Films that contain oxygen with their computed band gap, ionisation energy and surface energy

This entry collects 10 films that contain oxygen. For each one, the band gap, ionisation energy and surface energy were calculated with r2SCAN, and the runs were done in VASP 6.6.1.

| crystal | crystal structure | film | band gap (eV) | ionisation energy (eV) | surface energy (J/m²) |
|---|---|---|---|---|---|
| RbSrCO3F(11-20) | P-6m2 | 13.2 Å | 4.297 | 5.557 | 0.51 |
| MgZnO2(110) | P4/mmm | 12.7 Å | 1.926 | 4.612 | 0.95 |
| ZrHf3O8(100) | Cmmm | 6.8 Å | 4.527 | 7.738 | 0.99 |
| TiO2(001) | rutile | 5.9 Å | 3.091 | 7.107 | 1.26 |
| Ga2O3(001) | C2/m | 11.3 Å | 1.735 | 7.075 | 1.35 |
| BSbO4(110) | I4_1/amd | 4.4 Å | 2.028 | 8.417 | 1.36 |
| HfSnO4(001) | P2_1/m | 13.6 Å | 2.775 | 6.927 | 1.36 |
| HfGeO4(010) | Cmmm | 9.9 Å | 1.472 | 7.279 | 1.52 |
| MgO(110) | zinc blende | 6.5 Å | 3.487 | 5.802 | 1.54 |
| Al2SiGeO7(010) | Cm | 7.8 Å | 3.594 | 7.685 | 1.83 |

In this table the surface energy and the band gap show no clear relation to each other.